## Computed work function and net spin moment per atom for a set of films with (001) faces that contain iron

Calculations with PBE in SIESTA supply the work function and net spin moment per atom of the 9 films with (001) faces that contain iron gathered in the following table. All structures had first been relaxed with PBEsol.

```
crystal        crystal structure                    film  work function (eV)  net moment per atom (μB)
CrFeSi2(001)                P2_1                  13.5 Å                 4.4                      0.34
FeMoSi2(001)                P2_1                   4.7 Å                 3.7                      0.64
Fe2C(001)                   Pnnm                   4.2 Å                 4.2                      1.35
Fe2Ni3(001)                    –  9 Å, Fe at the surface                 4.4                      1.50
MnFe2Ni3(001)               P2/m                  18.2 Å                 4.6                      1.64
MnFe2(001)                  Fmmm                   5.9 Å                 4.6                      1.81
Fe2CoO3(001)              I4/mmm                   6.3 Å                 3.4                      1.83
FeCo(001)                   Imma                  15.9 Å                 4.7                      2.22
Fe(001)                      bcc                  12.6 Å                 3.6                      2.42
```

Between CrFeSi2(001) and Fe(001) lies the full spread in net spin moment per atom, from 0.34 μB to 2.42 μB. Within this set, knowing the work function gives no clear indication of the net spin moment per atom.